Below are volume per atom and band gap of 9 crystals of four elements. None of the values is measured. They were computed in VASP 6.6.1 with MS2. These are calculated crystals. Some have not been made and exist only on paper. The calculations do not show which can be.

```
crystal,structure,volume per atom (Å³),band gap (eV)
Cd4TeSeS2,Cm,28.3,0.78
AlGaSbAs,I2_12_12_1,25.6,1.03
Al3SbAsP,Cm,24.0,1.16
GaBSbN,Pmn2_1,14.6,0.00
Ti2TaPdSi4,Pmmm,14.6,0.00
TiNbAlC,R3m,14.2,0.00
TaInSn2O6,P4/mmm,13.6,1.62
TaAlSn2O6,P4/mmm,11.9,1.12
HfNbWC3,P3m1,11.1,0.00
```

No clear trend links the band gap to the volume per atom here.